### Density and mean nearest-neighbour distance of crystals of space group P-1

This entry holds the density and mean nearest-neighbour distance of 11 crystals of space group P-1, as calculated with PET-OMat-S in UPET. The mean atomic mass is not a calculated result. It follows directly from the formula.

| crystal | density (g/cm³) | mean nearest-neighbour distance (Å) | mean atomic mass (u) |
|---|---|---|---|
| AgAu4 | 16.60 | 2.919 | 179.15 |
| Na4Ag5P3 | 3.05 | 2.509 | 60.35 |
| ScAlBr4Cl2 | 3.60 | 2.469 | 57.81 |
| Ba2LaRuO6 | 6.32 | 2.184 | 61.06 |
| Sr2CrN3 | 4.71 | 2.050 | 44.88 |
| NaNbH3O | 3.15 | 1.967 | 22.49 |
| NaTaH3O | 5.27 | 1.953 | 37.16 |
| Li2NiW2O8 | 6.69 | 1.908 | 43.71 |
| CuWO4 | 7.29 | 1.891 | 51.90 |
| NaVH3O | 2.35 | 1.862 | 15.49 |
| V2CuO6 | 3.51 | 1.766 | 29.05 |

There is a tendency for mean atomic mass and mean nearest-neighbour distance to go up together, with some exceptions. Compare CuWO4 and NaNbH3O: mean atomic mass 51.90 u and 22.49 u, mean nearest-neighbour distance 1.891 Å and 1.967 Å. Here the crystal with the higher mean atomic mass has the smaller mean nearest-neighbour distance, against the trend. The series NaVH3O 1.862 Å, NaNbH3O 1.967 Å, NaTaH3O 1.953 Å shows no steady trend in the mean nearest-neighbour distance down the group.